## Films that contain antimony and their calculated ionisation energy and minimum direct gap

Collected here are the ionisation energy and minimum direct gap of 11 films that contain antimony. None of the values is taken from experiment, since each was obtained in an LDA calculation with GPAW. The structures used here were not relaxed in the present calculations but had previously been relaxed with PBEsol.

| crystal | crystal structure | film | ionisation energy (eV) | minimum direct gap (eV) |
|---|---|---|---|---|
| LiSbBr2F2(100) | Pmn2_1 | 3.9 Å | 7.01 | 3.0 |
| Al3B5Sb2N10(11-20) | – | 7 Å, Sb at the surface | 4.95 | 1.9 |
| Sb4Te3Se3(010) | C2/m | 4.1 Å | 4.98 | 1.3 |
| Ga2SbP(11-20) | P3m1 | 8.1 Å | 5.16 | 1.3 |
| Bi2Sb2Te3Se3(010) | C2/m | 4.2 Å | 4.67 | 1.2 |
| Ga2In2Sb3P(11-20) | – | 9 Å, P at the surface | 5.09 | 1.0 |
| AlGaInSb3(11-20) | P3m1 | 8.9 Å | 4.88 | 1.0 |
| B10Sb2P3N5(11-20) | – | 7 Å, Sb at the surface | 4.67 | 0.7 |
| In2SbAs(11-20) | R3m | 8.9 Å | 4.92 | 0.7 |
| GaIn2Sb3(100) | I-4m2 | 9.0 Å | 4.57 | 0.5 |
| In3SbP2(100) | I-4m2 | 10.8 Å | 4.86 | 0.5 |

As a rule, though not without exceptions, the crystals with a larger minimum direct gap are also those with a higher ionisation energy. One pair that departs from this trend is Bi2Sb2Te3Se3(010) and In2SbAs(11-20). Although the minimum direct gap of Bi2Sb2Te3Se3(010) is larger (1.2 eV compared with 0.7 eV), its ionisation energy of 4.67 eV is lower than the 4.92 eV found for In2SbAs(11-20).

Another exception is found when Al3B5Sb2N10(11-20) is compared with Ga2In2Sb3P(11-20). With 1.9 eV against 1.0 eV, Al3B5Sb2N10(11-20) has the larger minimum direct gap of the two, yet its ionisation energy is lower, namely 4.95 eV as opposed to 5.09 eV for Ga2In2Sb3P(11-20). The ionisation energy spans a range from 4.57 eV for GaIn2Sb3(100) up to 7.01 eV for LiSbBr2F2(100).